Elastic constant C13, elastic constant C12 and minimum optical phonon frequency of crystals of three elements

This data set lists the elastic constant C13, elastic constant C12 and minimum optical phonon frequency of 8 crystals of three elements, all calculated with PBE in the unnamed code.

| crystal | structure | C13 (GPa) | C12 (GPa) | min. optical phonon at Γ (cm⁻¹) |
|---|---|---|---|---|
| HfGeO4 | I4_1md | 138 | 26.4 | 62.7 |
| AlNi6Sn2 | P-62m | 115 | 125.3 | 67.9 |
| GeSn2C | P-4m2 | 49 | 44.6 | 70.2 |
| TiWO4 | I-4m2 | 46 | 199.8 | 113.0 |
| Al2CS | R3m | 30 | 60.7 | 147.5 |
| Ga2HgS4 | P-42m | 28 | 44.5 | 46.6 |
| KBiS2 | R-3m | 23 | 20.5 | 63.4 |
| KBiTe2 | R-3m | 16 | 12.8 | 61.3 |

Al2CS has the highest minimum optical phonon frequency in this set, 147.5 cm⁻¹, while Ga2HgS4 has the lowest, 46.6 cm⁻¹. There is a tendency, with some exceptions, for the elastic constant C12 to be higher in crystals where the minimum optical phonon frequency is higher. Compare KBiS2 with Ga2HgS4. Although KBiS2 has the higher minimum optical phonon frequency (63.4 cm⁻¹, against 46.6 cm⁻¹ for Ga2HgS4), its elastic constant C12 of 20.5 GPa is lower than the 44.5 GPa of Ga2HgS4.